Computed density of states near the Fermi level and density across crystals of space group Pmc2_1

The following table gathers 21 crystals of space group Pmc2_1, together with their density of states near the Fermi level and density as calculated at the PBE level in GPAW. Only the mean atomic mass stands apart here, as it is obtained from the formula and not from the calculations.

```
crystal	mean atomic mass (u)	DOS within 0.2 eV of the Fermi level (states/eV per atom)	density (g/cm³)
FeCoB2	34	0.5	7.16
FeCoC2	35	0.5	7.02
ZnCuO2	40	0.7	5.49
CoNiSi2	43	0.3	6.00
ZnCuS2	48	0.7	4.21
ScNbSi2	49	0.3	4.91
ZrVSi2	50	0.7	5.25
NiPdSi2	55	0.3	6.72
LaTiSi2	61	0.8	4.74
Ga2FeCo	64	0.8	8.12
CoNiGe2	66	0.4	8.09
ZnCuSe2	72	0.6	5.36
Mo2AsP	74	0.6	7.96
Ru2AsP	77	0.5	8.68
CoAuSi2	78	0.3	9.01
ZrTaSi2	82	0.4	8.28
TiPtSiGe	86	0.6	8.75
NiPtGe2	100	0.3	10.86
HfPtSi2	107	0.5	10.70
Pt2SiGe	123	0.3	12.60
Te	128	0.5	6.40
```

- As a rule, though not without exceptions, the crystals whose mean atomic mass is higher are also those whose density is higher.
- Contrary to this tendency, LaTiSi2 has a higher mean atomic mass than FeCoB2 (61 u against 34 u), while its density is lower (4.74 g/cm³ against 7.16 g/cm³).
- Why is LaTiSi2 less dense than FeCoB2 despite its heavier atoms? Its atoms each take up 21.26 Å³, whereas those of FeCoB2 need only 7.90 Å³, and since density equals mean atomic mass over volume per atom, that is what decides the comparison.